A table of surface energy and mean nearest-neighbour distance for films that contain copper

Here we look at 9 films that contain copper. For each one, the table gives the surface energy and mean nearest-neighbour distance as calculated with PET-OMat-S using UPET 0.3.1.

| crystal | crystal structure | film | surface energy (J/m²) | mean nearest-neighbour distance (Å) |
|---|---|---|---|---|
| CuAsS(010) | Pnma | 3.8 Å | 0.322 | 2.22 |
| Ni2Cu(11-20) | CdI2 type | 6.3 Å | 2.220 | 2.41 |
| Al4Cu5Ir(010) | C2/m | 4.0 Å | 1.340 | 2.46 |
| NiCu5(010) | C2/m | 15.1 Å | 1.753 | 2.50 |
| AlCu(110) | P4/mmm | 4.0 Å | 1.228 | 2.55 |
| NiCuSb2(11-20) | P-3m1 | 6.1 Å | 0.850 | 2.55 |
| Cu3AuSn4(010) | C2/m | 4.3 Å | 0.699 | 2.58 |
| Cu2SnTe3(010) | Imm2 | 12.9 Å | 0.256 | 2.59 |
| Nb2Al3Cu(10-10) | P6_3/mmc | 13.3 Å | 1.906 | 2.61 |

In this set of crystals, the mean nearest-neighbour distance does not tell us much about the surface energy. The two show no clear connection.